Table of crystals of two elements with their Fermi velocity and volume per atom

Here we compare 13 crystals of two elements by their Fermi velocity and volume per atom. All values come from calculations with r2SCAN+SOC in the unnamed code.

```json
[
  {"crystal": "Hf2Ag", "structure": "I4/mmm", "mean Fermi velocity (×10⁵ m/s)": 4.793, "volume per atom (Å³)": 20.4},
  {"crystal": "Ta2V", "structure": "I4/mmm", "mean Fermi velocity (×10⁵ m/s)": 3.909, "volume per atom (Å³)": 16.5},
  {"crystal": "TiAl2", "structure": "I4/mmm", "mean Fermi velocity (×10⁵ m/s)": 4.831, "volume per atom (Å³)": 16.0},
  {"crystal": "GaCo", "structure": "CsCl type", "mean Fermi velocity (×10⁵ m/s)": 2.647, "volume per atom (Å³)": 11.5},
  {"crystal": "ThSi", "structure": "NiAs type", "mean Fermi velocity (×10⁵ m/s)": 3.689, "volume per atom (Å³)": 28.4},
  {"crystal": "TaW2", "structure": "Fmmm", "mean Fermi velocity (×10⁵ m/s)": 7.276, "volume per atom (Å³)": 16.5},
  {"crystal": "LaC2", "structure": "I4/mmm", "mean Fermi velocity (×10⁵ m/s)": 7.479, "volume per atom (Å³)": 17.1},
  {"crystal": "Pt3Sn", "structure": "Cu3Au type", "mean Fermi velocity (×10⁵ m/s)": 2.679, "volume per atom (Å³)": 16.3},
  {"crystal": "ZrIr3", "structure": "Cu3Au type", "mean Fermi velocity (×10⁵ m/s)": 4.978, "volume per atom (Å³)": 15.5},
  {"crystal": "AuSn", "structure": "NiAs type", "mean Fermi velocity (×10⁵ m/s)": 11.334, "volume per atom (Å³)": 22.8},
  {"crystal": "Cu3Ge", "structure": "I4/mmm", "mean Fermi velocity (×10⁵ m/s)": 8.930, "volume per atom (Å³)": 12.4},
  {"crystal": "ReO3", "structure": "ReO3 type", "mean Fermi velocity (×10⁵ m/s)": 8.675, "volume per atom (Å³)": 13.1},
  {"crystal": "WP", "structure": "WC type", "mean Fermi velocity (×10⁵ m/s)": 6.962, "volume per atom (Å³)": 14.4}
]
```

The lowest Fermi velocity belongs to GaCo (2.647 ×10⁵ m/s), the highest Fermi velocity to AuSn (11.334 ×10⁵ m/s). The Fermi velocity does not follow the volume per atom in any clear way here. A similar volume per atom, 16.5 Å³ for TaW2 and 16.3 Å³ for Pt3Sn, does not bring a similar Fermi velocity. The values are 7.276 ×10⁵ m/s and 2.679 ×10⁵ m/s.